Crystals of space group Immm that contain rhenium and their calculated net spin moment per atom outside the frozen 4f shells, lattice parameter c and formation energy

The table below gives the net spin moment per atom outside the frozen 4f shells, lattice parameter c and formation energy of 8 crystals of space group Immm that contain rhenium. I calculated all values with PBE in VASP.

| crystal | net moment per atom, without frozen 4f (μB) | c (Å) | formation energy (eV/atom) |
|---|---|---|---|
| TbFe10Re2 | 1.463 | 8.62 | −0.035 |
| SmFe10Re2 | 1.481 | 8.68 | −0.014 |
| TmFe10Re2 | 1.447 | 8.57 | −0.049 |
| PrFe6Ni4Re2 | 1.153 | 8.62 | 0.004 |
| NdFe10Re2 | 1.494 | 8.71 | 0.003 |
| HoFe10Re2 | 1.455 | 8.60 | −0.044 |
| DyFe10Re2 | 1.459 | 8.61 | −0.040 |
| ErFe10Re2 | 1.451 | 8.58 | −0.047 |

Of the crystals in the table, PrFe6Ni4Re2 has the highest formation energy (0.004 eV/atom) and TmFe10Re2 the lowest (−0.049 eV/atom). The table shows a general trend of higher formation energies in crystals with larger lattice parameters c. SmFe10Re2 does not fit this tendency: its lattice parameter c is larger than that of PrFe6Ni4Re2 (8.68 Å against 8.62 Å), yet its formation energy is lower (−0.014 eV/atom against 0.004 eV/atom).